We calculated the minimum direct gap, formation energy and volume per atom of 11 crystals that contain selenium with LAK in VASP 6.6.1, and the table collects the results.

| crystal | structure | minimum direct gap (eV) | formation energy (eV/atom) | volume per atom (Å³) |
|---|---|---|---|---|
| Zn3SeS2 | I-4m2 | 2.6 | -1.0415 | 21.443 |
| MgCdSeS | Pmm2 | 2.4 | -1.2160 | 26.387 |
| CdPbSeS | Pmm2 | 1.8 | -0.6777 | 33.641 |
| LiInSe2 | R-3m | 1.8 | -0.9482 | 22.642 |
| ZnCdSeS | Pmm2 | 1.7 | -0.9251 | 25.050 |
| RbSe3Br | R3m | 1.5 | -0.4972 | 37.391 |
| CsPt2Se3 | R-3m | 1.3 | -0.8288 | 29.841 |
| Zn2SeO | P-4m2 | 1.1 | -1.2082 | 17.140 |
| BiPSe4 | Cmcm | 0.9 | -0.1064 | 32.807 |
| NaCuSe | P4/nmm | 0.9 | -0.7206 | 19.019 |
| TiPbSe3 | P4mm | 0.6 | -0.8549 | 30.309 |

Among these crystals, Zn2SeO has the smallest volume per atom, 17.140 Å³, while that of RbSe3Br is largest, 37.391 Å³. Crystals with a larger volume per atom mostly have a higher formation energy as well. The tendency does not hold for MgCdSeS and NaCuSe. Although MgCdSeS has the larger volume per atom, 26.387 Å³ compared with 19.019 Å³, its formation energy of -1.2160 eV/atom is lower than the -0.7206 eV/atom of NaCuSe. A mean volume per atom of 21.211 Å³ holds for the 3 crystals that contain zinc, against 29.005 Å³ for the rest.